## Table of maximum atomic spin moment and maximum gap near the Fermi level for point defects in crystals that contain aluminium

Below are 9 point defects in crystals that contain aluminium. For each, the table gives maximum atomic spin moment and maximum gap near the Fermi level as calculated with HSE06 in VASP. Structures were relaxed with r2SCAN before these calculations.

```
crystal   crystal structure                                               defect  max. spin moment of an atom (μB)  max. gap near the Fermi level (eV)
AlAs            zinc blende                  Al-on-As antisite, cell of 54 atoms                               0.2                               0.397
BaAl2O4              P6_322                           Zn-doped, cell of 42 atoms                               0.2                               4.886
AlCuO2             P6_3/mmc                           Zn-doped, cell of 32 atoms                               0.2                               1.461
Al3As2P                Imm2  Al vacancy (next to 3 As and 1 P), cell of 53 atoms                               0.3                               0.772
Al3GaP4                Amm2           P vacancy (next to 4 Al), cell of 31 atoms                               0.1                               1.258
AlN                wurtzite           close pair of Na dopants, cell of 48 atoms                               0.5                               2.605
AlIn3N4               P-43m                           Fe-doped, cell of 32 atoms                               4.0                               1.251
Mg2AlIN2              I-4m2                           Li-doped, cell of 30 atoms                               0.2                               2.720
ZnAl2O4              spinel                           Se-doped, cell of 56 atoms                               0.4                               2.765
```

The maximum gap near the Fermi level does not follow the maximum atomic spin moment in any clear way in these data. The mean maximum atomic spin moment is 1.6 μB over the 3 crystals that contain nitrogen. Over the others it is 0.2 μB.